Calculations with PBE+D3 in GPAW gave the minimum direct gap and formation energy of 6 crystals that contain zinc, which are listed in the table.

```
crystal    structure  minimum direct gap (eV)  formation energy (eV/atom)
Mg3ZnO4       P4/mmm                     3.55                      −2.421
ZnS           P6_3mc                     2.20                      −0.897
ZnS      zinc blende                     2.17                      −0.899
Mg3ZnS4       P4/mmm                     1.67                      −1.319
ZnPbTe2         P3m1                     0.98                      −0.275
MgZnAsI         P3m1                     0.43                      −0.466
```

In general, the minimum direct gap was smaller where the formation energy was higher. An exception appeared between ZnS (P6_3mc) and Mg3ZnS4. The formation energy was −0.897 eV/atom for ZnS (P6_3mc) and −1.319 eV/atom for Mg3ZnS4, but the minimum direct gap was 2.20 eV and 1.67 eV, so the minimum direct gap of ZnS (P6_3mc) was larger.